Calculated band gap and mean nearest-neighbour distance of crystals that contain hafnium

Calculated with PBEsol+U in VASP, the band gap and mean nearest-neighbour distance of 7 crystals that contain hafnium are collected in the table below. The column of mean atomic mass needs no calculation, since it follows from the formula.

```
crystal    structure  band gap (eV)  mean atomic mass (u)  mean nearest-neighbour distance (Å)
HfTiN2O         I4mm          1.401                  54.1                                 1.94
HfVSn2O8        Immm          1.652                  49.6                                 2.00
ZrHfN2O         I4mm          1.669                  62.7                                 2.02
HfSi2GeO8       Immm          2.329                  36.3                                 1.83
Ba2HfTiO6      Fm-3m          2.698                  59.7                                 2.19
Zr3HfO8         Cmmm          3.636                  48.3                                 2.09
HfO2        fluorite          3.747                  70.2                                 2.17
```

The band gap ranges from 1.401 eV for HfTiN2O to 3.747 eV for HfO2. Taken over the whole table, a larger band gap is mostly found together with a larger mean nearest-neighbour distance. With a mean nearest-neighbour distance of 2.00 Å, HfVSn2O8 exceeds HfSi2GeO8 (1.83 Å) in this respect, yet the band gap of HfVSn2O8, 1.652 eV, is smaller than that of HfSi2GeO8, 2.329 eV.